This table holds calculated values of the maximum zone-centre phonon frequency without LO shift, volume per atom and Young's modulus for 8 crystals of space group C2/c, obtained with PET-OMat-S in UPET 0.3.1.

```
crystal    max. phonon at Γ, no LO shift (cm⁻¹)  volume per atom (Å³)  Young's modulus (GPa)
In2AuSb2                                    123                 25.79                     48
BiO2                                        624                 14.90                     86
PdAs2                                       249                 20.55                     87
SrCoGe2O6                                   771                 13.06                    116
FeAs4                                       290                 18.51                    155
Ni2Pd                                       264                 12.41                    176
Co4B3                                       720                  8.27                    257
VWN2                                        670                  9.53                    572
```

The volume per atom and the maximum zone-centre phonon frequency without LO shift largely run against each other: a larger volume per atom usually comes with a lower maximum zone-centre phonon frequency without LO shift. The tendency does not hold for BiO2 and Ni2Pd. With 14.90 Å³ against 12.41 Å³, BiO2 has the larger volume per atom, yet its maximum zone-centre phonon frequency without LO shift is higher: 624 cm⁻¹ against 264 cm⁻¹. The same happens for SrCoGe2O6 and VWN2. Here SrCoGe2O6 has the larger volume per atom of the two, 13.06 Å³ against 9.53 Å³ for VWN2, and yet its maximum zone-centre phonon frequency without LO shift is higher, at 771 cm⁻¹ compared with 670 cm⁻¹. SrCoGe2O6 has the highest maximum zone-centre phonon frequency without LO shift in the table, 771 cm⁻¹, and In2AuSb2 has the lowest, 123 cm⁻¹.